For 14 crystals that contain sulfur, the table gives the elastic constant C12, minimum optical phonon frequency and Poisson's ratio, all calculated in UPET at the PET-OMAD-S level.

| crystal | C12 (GPa) | min. optical phonon at Γ (cm⁻¹) | Poisson's ratio |
|---|---|---|---|
| NaMoSO (R3m) | 61.58 | 165.44 | 0.2829 |
| Na3SbS3 (R3c) | 20.64 | 62.92 | 0.2461 |
| ZnCuAgGeS4 (I-4) | 64.58 | 60.45 | 0.3437 |
| CdSn2Se2S (P3m1) | 44.49 | 58.72 | 0.3423 |
| K3SbS3 (R3c) | 15.84 | 57.32 | 0.2387 |
| ZrS2 (Fd-3m) | 29.71 | 57.29 | 0.2340 |
| Zn3Be3Se5S (P3m1) | 48.24 | 38.47 | 0.2751 |
| CaMoS4 (I4_1/a) | 32.80 | 37.13 | 0.3429 |
| ZnCd2SeS2 (P3m1) | 44.07 | 32.21 | 0.3552 |
| Cd2TeS (P3m1) | 39.39 | 28.04 | 0.3841 |
| Mg3Zn3Se5S (P3m1) | 41.77 | 26.14 | 0.3500 |
| Ba2SnS3 (P-3m1) | 29.58 | 22.55 | 0.2916 |
| Pb5SeS4 (I4/mmm) | 61.08 | 22.18 | 0.2987 |
| YVS4 (I4_1/amd) | 21.82 | -31.92 | 0.3615 |

At 64.58 GPa, the elastic constant C12 of ZnCuAgGeS4 is the highest elastic constant C12 here. The lowest elastic constant C12 is that of K3SbS3, at 15.84 GPa. There is no clear connection between the Poisson's ratio and the elastic constant C12 for these crystals. ZnCuAgGeS4 and CdSn2Se2S have nearly the same Poisson's ratio (0.3437 and 0.3423), but clearly different values of elastic constant C12: 64.58 GPa and 44.49 GPa. On average, the elastic constant C12 is 49.66 GPa for the 4 crystals that contain zinc and 35.69 GPa for the rest.

A negative frequency in this table stands for an imaginary one, so the structure is not stable in this form.